Here we compare 9 crystals that contain gallium by their shear modulus, volume per atom and formation energy. All values come from calculations with MACE-MPA-0 in MACE 0.3.16.

| crystal | shear modulus (GPa) | volume per atom (Å³) | formation energy (eV/atom) |
|---|---|---|---|
| GaIn3Se3S3 (P1) | 14.59 | 23.7 | −0.47 |
| GaAgSe2 (I-42d) | 15.76 | 25.8 | −0.47 |
| Ga4InSb2As3 (Cm) | 25.80 | 27.3 | −0.24 |
| AlGaIn3As3N2 (Cm) | 27.19 | 20.6 | −0.21 |
| Al2GaAsP2 (Cm) | 41.52 | 21.6 | −0.52 |
| Ga2PdPt5 (I4/mmm) | 61.76 | 15.3 | −0.45 |
| Sc2GaN3 (P-6m2) | 69.18 | 12.8 | −1.30 |
| AlGa2N3 (I-4m2) | 100.63 | 11.3 | −0.83 |
| Mn4AlGaB4 (Cmmm) | 127.90 | 9.2 | −0.42 |

As a rule, the volume per atom is smaller where the shear modulus is higher. Ga4InSb2As3 runs against this tendency: its shear modulus is higher than that of GaIn3Se3S3 (25.80 GPa against 14.59 GPa), yet its volume per atom is larger (27.3 Å³ against 23.7 Å³).

The mean shear modulus is 22.53 GPa among the 3 crystals that contain indium, compared with 69.46 GPa among the others. The shear modulus ranges from 14.59 GPa for GaIn3Se3S3 to 127.90 GPa for Mn4AlGaB4.